The surface energy, work function and mean nearest-neighbour distance of films with (001) faces that contain silicon

The table collects calculated surface energy, work function and mean nearest-neighbour distance for 7 films with (001) faces that contain silicon. The method was PBEsol, and the program GPAW.

| crystal | crystal structure | film | surface energy (J/m²) | work function (eV) | mean nearest-neighbour distance (Å) |
|---|---|---|---|---|---|
| BaSi(001) | Cmcm | 10.2 Å | 0.649 | 2.58 | 2.8729 |
| Si2C(001) | Fd-3m | 10.1 Å | 0.970 | 4.05 | 2.0063 |
| HfSi2(001) | Cmcm | 3.6 Å | 1.834 | 4.30 | 2.4925 |
| TiSiGe(001) | C2/c | 6.5 Å | 1.923 | 4.01 | 2.5722 |
| NiRuSi2(001) | P2_1 | 13.7 Å | 2.117 | 4.50 | 2.3623 |
| HfMo2Si6(001) | C222 | 19.5 Å | 2.264 | 4.30 | 2.5356 |
| WSi2(001) | I4/mmm | 15.7 Å | 2.809 | 4.52 | 2.5691 |

Crystals with a larger work function mostly have a higher surface energy as well. The tendency has exceptions. One is Si2C(001), which has a larger work function than TiSiGe(001) (4.05 eV against 4.01 eV) but a surface energy of 0.970 J/m², lower than the 1.923 J/m² of TiSiGe(001). The work function of Si2C(001) (4.05 eV) is close to that of TiSiGe(001) (4.01 eV). Their surface energy, however, differs clearly: 0.970 J/m² against 1.923 J/m². Of all the crystals listed, WSi2(001) has the highest surface energy (2.809 J/m²) and BaSi(001) the lowest (0.649 J/m²).